This report covers 8 point defects in crystals that contain hafnium. For each of them I calculated the density of states near the Fermi level and outward shift of the neighbours with r2SCAN in the unnamed code, and the table gives the values.

```
crystal     crystal structure                                                     defect  DOS within 0.4 eV of the Fermi level (states/eV per atom)  mean outward shift of neighbours (Å)
Zr2HfTiSi8                 Cm                 Zr vacancy (site 2 of 2), cell of 35 atoms                                                        0.2                                -0.136
HfTi4N5                  R-3m                        Ti-on-Hf antisite, cell of 40 atoms                                                        0.4                                -0.036
HfPd3                P6_3/mmc                 Hf vacancy (site 1 of 2), cell of 31 atoms                                                        0.4                                -0.017
ZrHf3Ti2N6               C2/m  N vacancy (next to 3 Hf, 1 Ti and 2 Zr), cell of 23 atoms                                                        0.4                                 0.026
Hf3N2                    R-3m                                N vacancy, cell of 34 atoms                                                        0.3                                 0.039
Hf4TiC2N3                 R3m                  N vacancy (site 1 of 3), cell of 29 atoms                                                        0.2                                 0.051
HfMoN2                  P-6m2                        Hf-on-Mo antisite, cell of 36 atoms                                                        0.4                                 0.052
ZrHf4C5                  C2/m                 Hf vacancy (site 2 of 2), cell of 29 atoms                                                        0.3                                 0.117
```

I looked for a trend between density of states near the Fermi level and outward shift of the neighbours but found none that is clear in these data. I split the table: the mean outward shift of the neighbours is -0.024 Å for the 4 crystals that contain titanium and 0.048 Å for the remaining ones.